The table below collects the maximum zone-centre phonon frequency without LO shift and Young's modulus of 15 crystals of space group Amm2, all of them calculated with PET-OMAD-S in UPET. The calculations leave open whether all of the crystals considered can be made, and a number of them exist only on paper.

| crystal | max. phonon at Γ, no LO shift (cm⁻¹) | Young's modulus (GPa) |
|---|---|---|
| Y2GaSn2As | 189 | 66 |
| TaCuTe3 | 192 | 58 |
| Cu3AgPt2 | 213 | 144 |
| Ti2VPd3Ge3 | 270 | 167 |
| Al2In2SbAs3 | 332 | 69 |
| Al4Sb3As | 349 | 76 |
| Al4AsP3 | 423 | 103 |
| HfTi3Si8 | 458 | 232 |
| Ti3Mo3Si4 | 476 | 273 |
| TaW3N4 | 552 | 376 |
| ZrHfTi2N2 | 594 | 300 |
| Ti2NbCN2 | 663 | 396 |
| Si15C | 665 | 139 |
| V6BC3 | 725 | 488 |
| MoPN3 | 1035 | 170 |

The highest maximum zone-centre phonon frequency without LO shift in the table belongs to MoPN3 and the lowest to Y2GaSn2As, the two values being 1035 cm⁻¹ and 189 cm⁻¹. The maximum zone-centre phonon frequency without LO shift broadly follows the Young's modulus, so that crystals whose Young's modulus is higher tend to have a maximum zone-centre phonon frequency without LO shift that is higher too.

Compare HfTi3Si8 and Si15C. Although the Young's modulus of HfTi3Si8 is higher (232 GPa against 139 GPa), its maximum zone-centre phonon frequency without LO shift (458 cm⁻¹) is lower than the 665 cm⁻¹ of Si15C. Another departure occurs between TaW3N4 and MoPN3. Here TaW3N4 combines the higher Young's modulus, 376 GPa as against 170 GPa, with a maximum zone-centre phonon frequency without LO shift of 552 cm⁻¹ that is lower than that of MoPN3 (1035 cm⁻¹). Grouping the crystals shows a mean maximum zone-centre phonon frequency without LO shift of 711 cm⁻¹ for the 4 that contain nitrogen, set against 390 cm⁻¹ for all the others. Although the Young's modulus of Ti2VPd3Ge3 (167 GPa) is close to that of MoPN3 (170 GPa), the two are clearly apart in maximum zone-centre phonon frequency without LO shift, with 270 cm⁻¹ against 1035 cm⁻¹.